### Calculated change in volume per atom and maximum atomic spin moment for point defects in crystals that contain antimony

The table lists change in volume per atom and maximum atomic spin moment for 10 point defects in crystals that contain antimony. All values are calculated with PBE in Quantum ESPRESSO.

| crystal | crystal structure | defect | change in volume (%) | max. spin moment of an atom (μB) |
|---|---|---|---|---|
| In5Sb4As | I-4m2 | 20% Ti | −2.4 | 0.8 |
| MnCrSb2 | P-3m1 | 25% V | 0.7 | 3.2 |
| TiFeSb | half-Heusler | Nb-doped, cell of 24 atoms | −0.2 | 1.3 |
| LaCrSb3 | Pbcm | 25% V | 0.2 | 2.7 |
| CaMn2Sb2 | P-3m1 | Bi-doped, cell of 30 atoms | 0.5 | 3.9 |
| MnPtSb | half-Heusler | Pb-doped, cell of 24 atoms | 0.6 | 3.9 |
| SrFe4Sb12 | Im-3 | 25% Ru | 1.9 | 0.8 |
| Mn2BiSb | P-6m2 | 25% Pb | −0.7 | 3.4 |
| MnNi2Sb | Heusler | 25% Li | 2.7 | 3.7 |
| Cs2BiSbO4 | C2 | 12.5% N | 1.8 | 0.3 |

No clear link between maximum atomic spin moment and change in volume per atom appears here. 5 crystals contain manganese. Their mean maximum atomic spin moment is 3.6 μB, that of the others 1.2 μB.